## Computed maximum atomic spin moment and maximum gap near the Fermi level across point defects in crystals that contain zinc

The table lists the maximum atomic spin moment and maximum gap near the Fermi level of 8 point defects in crystals that contain zinc, calculated with PBE in VASP. Structures come from an earlier relaxation with PBEsol.

```
crystal,crystal structure,defect,max. spin moment of an atom (μB),max. gap near the Fermi level (eV)
ZnCdSe2,R3m,"Cd vacancy, cell of 27 atoms",0.00,0.914
Mg2ZnO3,P-3m1,"Zn vacancy, cell of 23 atoms",0.20,3.486
ZnAl2O4,spinel,"H interstitial, cell of 29 atoms",0.29,1.259
Zn2Al3GaO8,R-3m,"Zn vacancy, cell of 27 atoms",0.39,3.496
InGaZnO4,R3m,"In vacancy, cell of 27 atoms",0.42,1.542
TiZnO3,R-3,"Ti vacancy, cell of 39 atoms",0.45,2.664
ScZnAlO4,R3m,"Cu-doped, −3% biaxial strain in the (0001) plane, cell of 28 atoms",0.58,2.359
ZnGa2O4,spinel,"Cu-doped, cell of 28 atoms",0.61,1.516
```

Sorting by maximum atomic spin moment does not bring the maximum gap near the Fermi level into any clear order.